Calculated density, volume per atom and minimum direct gap for crystals of two elements

The table below lists the density, volume per atom and minimum direct gap of 14 crystals of two elements, all calculated with LDA in GPAW 26.7.0.

| crystal | structure | density (g/cm³) | volume per atom (Å³) | minimum direct gap (eV) |
|---|---|---|---|---|
| HgTe | P3_121 | 9.5 | 28.589 | 0.562 |
| AgH | wurtzite | 8.6 | 10.512 | 1.899 |
| LuF3 | P-3m1 | 7.3 | 13.145 | 6.493 |
| Ga2O3 | R-3 | 6.1 | 10.192 | 2.975 |
| ZnO | wurtzite | 6.0 | 11.223 | 0.810 |
| SrO | P4/nmm | 5.6 | 15.475 | 3.692 |
| SiGe4 | C2/m | 4.9 | 21.735 | 0.665 |
| Ga2O3 | P3_121 | 4.8 | 13.066 | 1.349 |
| ZrS2 | P4_2/nmc | 4.4 | 19.528 | 0.719 |
| SiGe | P-6m2 | 4.0 | 20.914 | 0.468 |
| CaTe | zinc blende | 3.4 | 41.466 | 3.001 |
| Al4Ge | R-3m | 2.4 | 24.494 | 0.646 |
| MgC2 | I4/mmm | 2.3 | 11.525 | 3.263 |
| MgH2 | rutile | 1.5 | 9.707 | 4.375 |

The highest density belongs to HgTe (9.5 g/cm³), the lowest to MgH2 (1.5 g/cm³). Within this table, knowing the density doesn't help much in guessing the minimum direct gap.